**Results for crystals of space group Cm: formation energy, band gap, mean nearest-neighbour distance and effective hole mass**

The table below lists the formation energy, band gap, mean nearest-neighbour distance and effective hole mass of 9 crystals of space group Cm. All values were calculated with PBEsol in VASP.

| crystal | formation energy (eV/atom) | band gap (eV) | mean nearest-neighbour distance (Å) | hole mass (mₑ) |
|---|---|---|---|---|
| NaLuC4 | 0.323 | 2.09 | 1.6668 | 3.44 |
| Ta2NbVO10 | -2.685 | 1.20 | 1.8588 | 3.01 |
| YAl2Ga4InN8 | -0.817 | 1.64 | 1.9403 | 2.28 |
| Al2Ga3N5 | -0.970 | 2.55 | 1.9073 | 0.49 |
| SiGeSnC3 | 0.388 | 0.90 | 1.9459 | 0.43 |
| ZnCd2Sn3O6 | -1.280 | 1.01 | 2.1141 | 0.32 |
| Cd6Te2SeS3 | -0.505 | 0.51 | 2.5955 | 0.20 |
| Cd4TeSe3 | -0.501 | 0.31 | 2.6604 | 0.14 |
| AlGa7As6P2 | -0.345 | 0.78 | 2.4066 | 0.12 |

In the band gap column, the top value is found for Al2Ga3N5 and the bottom value for Cd4TeSe3, 2.55 eV and 0.31 eV respectively. The band gap and the mean nearest-neighbour distance move mostly in opposite directions: a larger band gap usually goes with a smaller mean nearest-neighbour distance. YAl2Ga4InN8 and Ta2NbVO10 go against this tendency: YAl2Ga4InN8 has the larger band gap (1.64 eV against 1.20 eV), yet its mean nearest-neighbour distance is larger, 1.9403 Å against 1.8588 Å.